### Calculated minimum direct gaps for crystals of space group I4/mcm

The following 10 crystals of space group I4/mcm were calculated with G0W0@PBE in VASP 6.6.1, and the table reports their minimum direct gaps. The crystal structures used here had previously been relaxed with PBEsol. Unlike the other columns, the mean atomic mass is obtained from the formula rather than from the calculations.

\begin{tabular}{lrr}
\hline
crystal & mean atomic mass (u) & minimum direct gap (eV) \\
\hline
KAlTe2 & 80 & 2.85 \\
KHF2 & 20 & 11.25 \\
RbInTe2 & 114 & 2.28 \\
NaGaS2 & 39 & 4.18 \\
NaGaSe2 & 63 & 2.88 \\
YAlO3 & 33 & 5.55 \\
AlTlSe2 & 97 & 1.11 \\
SrS2 & 51 & 3.18 \\
LaAlO3 & 43 & 4.98 \\
NaHF2 & 15 & 11.40 \\
\hline
\end{tabular}

Crystals with a larger minimum direct gap tend to have a lower mean atomic mass, although the trend is not without exceptions. A case that does not fit is the comparison of RbInTe2 (minimum direct gap 2.28 eV, mean atomic mass 114 u) with AlTlSe2 (minimum direct gap 1.11 eV, mean atomic mass 97 u), where the larger minimum direct gap is accompanied by a higher mean atomic mass. Of all entries, NaHF2 shows the largest minimum direct gap (11.40 eV). At the other end stands AlTlSe2, with 1.11 eV.